### Calculated volume per atom and minimum direct gap of crystals of space group P-3m1 that contain sulfur

The table lists the volume per atom and minimum direct gap of 9 crystals of space group P-3m1 that contain sulfur. All values were calculated with PBEsol in VASP.

| crystal | volume per atom (Å³) | minimum direct gap (eV) |
|---|---|---|
| La2S3 | 25.5 | 2.1 |
| Ba2SnS3 | 29.2 | 1.6 |
| Mg3Se2S | 19.2 | 2.6 |
| NaIrS2 | 17.8 | 1.2 |
| Sr2HfSnS6 | 23.7 | 0.6 |
| Sr3SO2 | 19.8 | 2.6 |
| KIrS2 | 20.0 | 1.4 |
| LiIrS2 | 15.6 | 1.2 |
| BaCa2S3 | 25.5 | 2.4 |

Crystals that contain iridium, 3 in all, average 1.3 eV in minimum direct gap, against 2.0 eV for the rest. Between the minimum direct gap and the volume per atom, this table shows no clear connection.